# Calculated maximum gap near the Fermi level and maximum atomic spin moment of point defects in crystals that contain nitrogen

Calculated values (RPBE, GPAW) of the maximum gap near the Fermi level and maximum atomic spin moment are tabulated for 7 point defects in crystals that contain nitrogen. Prior to these calculations, all structures had been relaxed with PBE.

```
crystal     crystal structure                            defect  max. gap near the Fermi level (eV)  max. spin moment of an atom (μB)
Si3Ge3N8                  P-6      Si vacancy, cell of 27 atoms                               2.118                             0.356
Si5GeN8                   I-4        Sb-doped, cell of 28 atoms                               1.177                             0.155
Li16Nb2N8O                R-3         S-doped, cell of 27 atoms                               2.480                             0.274
Si2PbN4                 I-42d        Al-doped, cell of 28 atoms                               0.999                             0.033
HfSi2N4                    Cc         C-doped, cell of 28 atoms                               1.013                             0.191
Ge3N4                   I-43d  F interstitial, cell of 29 atoms                               1.430                             0.050
NaNO3                    R-3c        Hg-doped, cell of 40 atoms                               1.434                             0.341
```

Of all entries, the maximum atomic spin moment is largest for the Si vacancy in Si3Ge3N8, at 0.356 μB, and smallest for Al-doped Si2PbN4, at 0.033 μB. A larger maximum atomic spin moment tends to go with a larger maximum gap near the Fermi level, though not in every case. An exception is C-doped HfSi2N4: its maximum atomic spin moment is larger than that of the F interstitial in Ge3N4 (0.191 μB against 0.050 μB), yet its maximum gap near the Fermi level is smaller (1.013 eV against 1.430 eV).